Calculated net spin moment per atom, work function and mean nearest-neighbour distance of films that contain chromium

This table records the net spin moment per atom, work function and mean nearest-neighbour distance calculated for 9 films that contain chromium. The unnamed code was used with PBEsol throughout.

| crystal | crystal structure | film | net moment per atom (μB) | work function (eV) | mean nearest-neighbour distance (Å) |
|---|---|---|---|---|---|
| CrCo2Pd3O6(010) | C2/m | 4.3 Å | 0.506 | 4.54 | 1.8797 |
| Ti3Cr2N5(100) | C2/m | 8.4 Å | 0.393 | 4.56 | 1.9484 |
| Ti3CrCN3(010) | Cm | 7.5 Å | 0.127 | 3.70 | 1.9699 |
| Ti3CrN4(010) | C2/m | 7.4 Å | 0.188 | 3.59 | 1.9795 |
| Sr2CrO4(001) | I4/mmm | 18.8 Å | 0.281 | 2.52 | 2.0814 |
| Mn2CrFeAs4(010) | – | 12 Å, Fe at the surface | 0.873 | 3.95 | 2.3294 |
| VMn2CrAs4(010) | – | 12 Å, V at the surface | 0.792 | 3.67 | 2.3518 |
| Mn2CrMoAs4(010) | – | 12 Å, Mo at the surface | 0.663 | 3.63 | 2.3674 |
| Cr2Te3(11-20) | R-3 | 10.2 Å | 1.202 | 4.94 | 2.6317 |

The net spin moment per atom tended to follow the mean nearest-neighbour distance. Crystals whose mean nearest-neighbour distance was larger generally showed a larger net spin moment per atom. One counterexample was Ti3CrN4(010), whose mean nearest-neighbour distance of 1.9795 Å was larger than that of CrCo2Pd3O6(010), at 1.8797 Å. Its net spin moment per atom, 0.188 μB, was nevertheless smaller than the 0.506 μB found for CrCo2Pd3O6(010). The 3 crystals that contain titanium had a mean net spin moment per atom of 0.236 μB, the others one of 0.720 μB. The net spin moment per atom ranged from 0.127 μB for Ti3CrCN3(010) to 1.202 μB for Cr2Te3(11-20).